### Calculated net spin moment per atom and band gap for single layers that contain chlorine

The table lists 8 single layers that contain chlorine together with their net spin moment per atom and band gap, as calculated with r2SCAN in the unnamed code.

| crystal | net moment per atom (μB) | band gap (eV) |
|---|---|---|
| FeClO | 1.667 | 0.786 |
| MgMnZn2Cl8 | 0.417 | 3.254 |
| TiCl3 | 0.250 | 0.617 |
| Ti2Br3Cl3 | 0.250 | 0.575 |
| Ga2Ni2S4BrCl3 | 0.029 | 0.000 |
| VClO | 0.667 | 0.238 |
| GaNiS2Cl2 | 0.027 | 0.000 |
| Cr2BrClO2 | 1.000 | 1.532 |

As a rough rule here, the larger the net spin moment per atom, the larger the band gap. The trend does not hold for FeClO compared with MgMnZn2Cl8. With 1.667 μB against 0.417 μB, FeClO has the larger net spin moment per atom, but its band gap of 0.786 eV is smaller than that of MgMnZn2Cl8, which is 3.254 eV.

TiCl3 and VClO break the tendency too, since VClO reaches the larger net spin moment per atom (0.667 μB against 0.250 μB) but ends up with the smaller band gap (0.238 eV against 0.617 eV). For the 3 crystals that contain oxygen, the net spin moment per atom comes to 1.111 μB on average, against 0.195 μB for the remaining ones.